## Band gaps for a set of crystals of four elements

I ran WC calculations in ABINIT for 17 crystals of four elements, and the table below gives the band gaps that came out of them. I should add that the structures used here had already been relaxed with PBEsol. I included the mean atomic mass, though it comes from the formula alone and not from the calculations.

```
crystal             band gap (eV)  mean atomic mass (u)
LuYSc2O6 (R3)               4.329                  45.0
LuScTa2O8 (P2)              4.096                  59.2
Cs2NaScCl6 (Fm-3m)          3.964                  54.6
Cs2NaScBr6 (Fm-3m)          3.152                  81.3
LiInW2O8 (P2)               3.047                  51.5
Cs2NaScI6 (Fm-3m)           2.217                 109.5
SrTi2GeO6 (P4/mmm)          1.981                  35.2
B3PC6N2 (P1)                1.656                  13.6
Ba2NaClO6 (Fm-3m)           0.924                  42.9
TlGeI2Br (Cm)               0.808                 122.1
CsTi2PC (P4mm)              0.000                  54.3
LuNi2B2C (I4/mmm)           0.000                  54.3
AlGa3Sb2As2 (Cm)            0.000                  78.7
ScTaCO (P-6m2)              0.000                  63.5
FeRuBi2O6 (R3)              0.000                  67.1
ScAlInN3 (P4mm)             0.000                  38.1
SrSc2PbO6 (P4/mmm)          0.000                  48.1
```

The mean atomic mass and the band gap do not seem to be connected in any obvious way here. Take Cs2NaScCl6 3.964 eV, Cs2NaScBr6 3.152 eV, Cs2NaScI6 2.217 eV, where one element moves down its group and the rest stay the same. The band gap goes down at every step. Although the mean atomic mass of Cs2NaScCl6 (54.6 u) is close to that of CsTi2PC (54.3 u), the two crystals are quite far apart in band gap, with 3.964 eV against 0.000 eV.